**Table of band gap, surface energy and ionisation energy for films that contain beryllium**

This table holds calculated values of the band gap, surface energy and ionisation energy for 9 films that contain beryllium. The calculations were done in GPAW at the PBEsol level.

| crystal | crystal structure | film | band gap (eV) | surface energy (J/m²) | ionisation energy (eV) |
|---|---|---|---|---|---|
| Zn2BeS3(11-20) | P3m1 | 3.7 Å | 3.4 | 0.4 | 6.376 |
| Zn3BeSeS3(11-20) | P3m1 | 7.5 Å | 2.7 | 0.4 | 5.997 |
| ZnBe2CdTe3Se(010) | Cm | 8.2 Å | 2.1 | 0.4 | 5.540 |
| ZnBe3Cd2Te3Se3(10-10) | P31m | 12.2 Å | 1.7 | 0.3 | 5.435 |
| BeSe(110) | zinc blende | 5.4 Å | 1.7 | 0.7 | 6.084 |
| ZnBeTeS(010) | Cm | 5.8 Å | 1.6 | 0.4 | 5.744 |
| BeO(110) | P4_2/mnm | 11.4 Å | 1.5 | 4.7 | 4.298 |
| NaBeAs(11-20) | P6_3/mmc | 5.7 Å | 1.3 | 0.9 | 4.534 |
| BeGeAs2(11-20) | R3m | 7.6 Å | 0.2 | 0.8 | 4.984 |

The surface energy ranges from 0.3 J/m² for ZnBe3Cd2Te3Se3(10-10) up to 4.7 J/m² for BeO(110). Crystals with a larger band gap mostly have a lower surface energy, although this is a tendency rather than a strict rule. Not every pair follows this. Although Zn2BeS3(11-20) has a larger band gap than ZnBe3Cd2Te3Se3(10-10) (3.4 eV against 1.7 eV), its surface energy is higher (0.4 J/m² against 0.3 J/m²).